## Crystals of space group Pmma that contain rhodium: lattice parameter b, volume per atom and maximum atomic spin moment

The table lists lattice parameter b, volume per atom and maximum atomic spin moment for 7 crystals of space group Pmma that contain rhodium, calculated with PBE in VASP. Mean atomic mass comes from the formula, not from the calculations.

```
crystal      b (Å)  volume per atom (Å³)  max. spin moment of an atom (μB)  mean atomic mass (u)
NbCr2Rh3      2.76                  14.3                               2.2                 84.27
CuRh          2.69                  13.3                               0.6                 83.23
Mn5CoRh6C3    2.79                  12.3                               3.8                 65.81
Ni2Rh5Ir5B3   2.74                  12.3                               0.0                108.36
Fe3Co2Rh      2.89                  12.2                               3.0                 64.72
Zn3Ni2Rh7C3   2.76                  12.1                               0.6                 71.33
Zn5Co2Rh5C3   2.76                  11.9                               0.0                 66.36
```

The lattice parameter b is largest for Fe3Co2Rh at 2.89 Å and smallest for CuRh at 2.69 Å. Crystals with a larger lattice parameter b mostly have a lower mean atomic mass.

Counterexample: NbCr2Rh3, lattice parameter b 2.76 Å, mean atomic mass 84.27 u, against CuRh, lattice parameter b 2.69 Å, mean atomic mass 83.23 u. The lattice parameter b is larger for NbCr2Rh3, the mean atomic mass higher. The 3 crystals that contain cobalt have a mean lattice parameter b of 2.81 Å, the others one of 2.74 Å.

The calculations leave open whether all of these crystals can be made. A few exist only on paper.